The following table holds calculated electron affinity, minimum direct gap and ionisation energy for 11 films with (11-20) faces that contain oxygen. We run all calculations with PBE in GPAW 26.7.0. The crystal structures used here are relaxed beforehand with PBEsol.

| crystal | crystal structure | film | electron affinity (eV) | minimum direct gap (eV) | ionisation energy (eV) |
|---|---|---|---|---|---|
| AlInCO(11-20) | P3m1 | 3.4 Å | 4.453 | 1.1 | 4.96 |
| Mg2Zn5Cd3O10(11-20) | – | 8 Å, Mg at the surface | 4.394 | 1.2 | 5.59 |
| MgZnCdO3(11-20) | P3m1 | 10.0 Å | 4.444 | 1.2 | 5.62 |
| CaHfO2F2(11-20) | R3m | 7.4 Å | 1.457 | 4.2 | 5.62 |
| Mg2Zn2Se3O(11-20) | – | 8 Å, O at the surface | 3.441 | 2.3 | 5.70 |
| ZnCdO2(11-20) | – | 8 Å, Cd at the surface | 4.943 | 0.8 | 5.73 |
| Zn5Cd3Hg2O10(11-20) | – | 8 Å, Hg at the surface | 4.951 | 1.1 | 6.05 |
| ScAlO3(11-20) | R3c | 10.1 Å | 2.853 | 3.9 | 6.71 |
| BeO(11-20) | wurtzite | 5.4 Å | 0.574 | 6.5 | 7.07 |
| Al2O3(11-20) | R-3 | 7.2 Å | 3.591 | 3.7 | 7.24 |
| Al3GaO6(11-20) | R-3 | 9.7 Å | 4.193 | 3.2 | 7.38 |

Crystals with a larger electron affinity mostly have a smaller minimum direct gap. Compare Zn5Cd3Hg2O10(11-20) with ZnCdO2(11-20): Zn5Cd3Hg2O10(11-20) has the larger electron affinity, 4.951 eV against 4.943 eV, while its minimum direct gap of 1.1 eV is larger than the 0.8 eV of ZnCdO2(11-20). The table places BeO(11-20) at one end of the minimum direct gap range, with 6.5 eV, and ZnCdO2(11-20) at the other, with 0.8 eV.